**Calculated band gaps of crystals that contain oxygen**

This section turns to 9 crystals that contain oxygen, whose band gaps were computed with optB88-vdW as implemented in CP2K 2026.2 and are listed in the table that follows. The crystal structures used in these calculations had previously been relaxed with r2SCAN. Unlike the other columns, the mean atomic mass is not calculated but simply follows from the formula of each crystal.

\begin{tabular}{lrr}
\hline
crystal & mean atomic mass (u) & band gap (eV) \\
\hline
NbO2 (rutile) & 41.6 & 0.000 \\
NbO (Pm-3m) & 54.5 & 0.000 \\
HfTiO4 (I-4m2) & 48.4 & 2.228 \\
HfNbPb2O6 (P4/mmm) & 78.2 & 0.000 \\
SiO2 (P3\_221) & 20.0 & 5.853 \\
NaSbO3 (R-3) & 38.5 & 2.942 \\
LaFeAsO (P4/nmm) & 71.4 & 0.000 \\
CdSnO2 (P2\_1/m) & 65.8 & 0.599 \\
MgZrTiO5 (Cmc2\_1) & 30.4 & 3.331 \\
\hline
\end{tabular}

The mean band gap is 0.000 eV among the 3 crystals that contain niobium and 2.492 eV among those that do not. On the whole, crystals with a larger band gap tend to have a lower mean atomic mass, although the tendency is not without exceptions. CdSnO2 runs against this tendency: its band gap of 0.599 eV is larger than that of NbO2 (0.000 eV), yet its mean atomic mass, 65.8 u, is higher than the 41.6 u found for NbO2.